The table below lists the net spin moment per atom and band gap on the k-point mesh of 16 crystals of three elements, calculated at the r2SCAN level with VASP 6.6.1. Relaxed structures from PBE+U served as the starting point for these calculations. A gap below 0.1 eV counts as zero.

| crystal | structure | net moment per atom (μB) | gap on the k-point mesh (eV) |
|---|---|---|---|
| Cr2RuO6 | P4_2/mnm | 0.000 | 0.00 |
| V2SO6 | P4_2/mnm | 0.222 | 0.00 |
| Cr2Sb2O7 | Fd-3m | 0.726 | 0.00 |
| Mn3AgO6 | Cc | 1.000 | 0.47 |
| MnCrF5 | C2/c | 1.143 | 1.45 |
| Na2VO3 | Pnma | 0.167 | 1.29 |
| V2MoO6 | P2_1/c | 0.444 | 0.00 |
| Mn3AgO4 | R-3c | 0.000 | 0.00 |
| Rb3Co2F7 | Fmm2 | 0.500 | 0.00 |
| MnFe2O3 | Cmmm | 0.000 | 0.00 |
| Rb2Mn3O4 | C2/c | 0.000 | 1.05 |
| BaMn2F7 | C2/c | 0.900 | 0.17 |
| Sr3Cr2O6 | R-3c | 0.000 | 1.93 |
| Mn2AgO4 | spinel | 1.000 | 0.00 |
| V2SeO6 | P4_2/mnm | 0.222 | 0.00 |
| VTlF4 | C2/c | 0.333 | 0.90 |

The 12 crystals that contain oxygen have a mean net spin moment per atom of 0.315 μB, against 0.719 μB for the remainder. The net spin moment per atom shows no clear dependence on the band gap on the k-point mesh in these results.